## Computed values for films with (0001) faces: maximum atomic spin moment, mean nearest-neighbour distance, density of states near the Fermi level and work function

The table lists the maximum atomic spin moment, mean nearest-neighbour distance, density of states near the Fermi level and work function of 6 films with (0001) faces, calculated with LDA in VASP.

| crystal | crystal structure | film | max. spin moment of an atom (μB) | mean nearest-neighbour distance (Å) | DOS within 0.2 eV of the Fermi level (states/eV per atom) | work function (eV) |
|---|---|---|---|---|---|---|
| NiPd(0001) | – | 8 Å, Pd at the surface | 0.714 | 2.4105 | 1.40 | 5.558 |
| NiCu(0001) | – | 8 Å, Cu at the surface | 0.320 | 2.4188 | 1.21 | 5.325 |
| Mn3Ga(0001) | P6_3/mmc | 6.1 Å | 0.285 | 2.3565 | 1.40 | 5.135 |
| Ni(0001) | – | 8 Å, Ni at the surface | 0.622 | 2.4086 | 1.98 | 5.525 |
| Fe3Ge(0001) | P6_3/mmc | 6.1 Å | 1.852 | 2.4369 | 1.15 | 5.138 |
| FeNi(0001) | – | 8 Å, Fe at the surface | 2.075 | 2.4116 | 1.19 | 5.653 |

The highest density of states near the Fermi level belongs to Ni(0001), at 1.98 states/eV per atom. The lowest density of states near the Fermi level belongs to Fe3Ge(0001), at 1.15 states/eV per atom. As a tendency, a higher density of states near the Fermi level goes with a smaller mean nearest-neighbour distance. A few crystals may depart from it. An exception can be seen in NiCu(0001) and FeNi(0001). With a density of states near the Fermi level of 1.21 states/eV per atom against 1.19 states/eV per atom, NiCu(0001) has the higher density of states near the Fermi level, and still its mean nearest-neighbour distance is larger: 2.4188 Å against 2.4116 Å for FeNi(0001).